# Calculated density of states near the Fermi level, outward shift of the neighbours and maximum shift of a host atom for point defects in crystals that contain nitrogen

Listed below are 12 point defects in crystals that contain nitrogen together with their density of states near the Fermi level, outward shift of the neighbours and maximum shift of a host atom, each obtained from a PBEsol calculation in Quantum ESPRESSO 7.5.

```
crystal     crystal structure                                             defect  DOS within 0.4 eV of the Fermi level (states/eV per atom)  mean outward shift of neighbours (Å)  max. shift of a host atom (Å)
TaNb3N4                    C2  Ta-on-Nb antisite (site 2 of 2), cell of 32 atoms                                                       0.10                                 −0.01                            0.0
Sc3ZrN4                 Pm-3m                       Sc vacancy, cell of 31 atoms                                                       0.09                                  0.11                            0.1
GaInAsN                   R3m                       In vacancy, cell of 27 atoms                                                       0.22                                  0.14                            0.6
Zr3N2                    R-3c                       Zr vacancy, cell of 29 atoms                                                       0.53                                  0.13                            0.2
TiNb7N8                  Pmm2          N vacancy (site 3 of 4), cell of 31 atoms                                                       0.32                                  0.00                            0.0
WMoN2                    P3m1         Mo vacancy (site 1 of 2), cell of 31 atoms                                                       0.37                                  0.02                            0.2
VMo3N4                  P-3m1                 Mo-on-V antisite, cell of 32 atoms                                                       0.41                                  0.04                            0.0
WMo3N4                  P-6m2         Mo vacancy (site 1 of 2), cell of 31 atoms                                                       0.38                                  0.02                            0.2
Hf2Ti2NbN5                 Cm  Ti-on-Hf antisite (site 2 of 2), cell of 30 atoms                                                       0.38                                 −0.03                            0.1
ScN                 rock salt                       Sc vacancy, cell of 31 atoms                                                       0.26                                  0.12                            0.1
ZrN                 rock salt                       Zr vacancy, cell of 53 atoms                                                       0.28                                  0.08                            0.1
Ti2N                 P4_2/mnm                        N vacancy, cell of 23 atoms                                                       0.62                                  0.03                            0.1
```

No clear relationship between the outward shift of the neighbours and the density of states near the Fermi level emerges from this table.